Crystals of space group I4mm: computed formation energy and minimum direct gap

Using Quantum ESPRESSO at the PBE level, we obtain the formation energy and minimum direct gap of 8 crystals of space group I4mm, listed in the table.

| crystal | formation energy (eV/atom) | minimum direct gap (eV) |
|---|---|---|
| BaCu2PI | -0.68 | 0.7 |
| SnPb4SeS4 | -0.52 | 0.4 |
| Cs2ScInBrCl5 | -1.88 | 2.7 |
| YSc3In3N7 | -0.90 | 0.3 |
| ZrHfPb2O6 | -2.51 | 2.7 |
| Cs2YInBrCl5 | -1.94 | 3.5 |
| SrYGaO4 | -2.66 | 4.1 |
| ScBiTeO2 | -1.76 | 1.5 |

Sorting by formation energy, we find that the minimum direct gap mostly falls as the formation energy rises. BaCu2PI departs from this tendency. Its formation energy is higher than that of YSc3In3N7 (-0.68 eV/atom against -0.90 eV/atom), but its minimum direct gap is larger (0.7 eV against 0.3 eV). Grouping the 3 crystals that contain oxygen gives a mean formation energy of -2.31 eV/atom. Outside this group the mean is -1.18 eV/atom.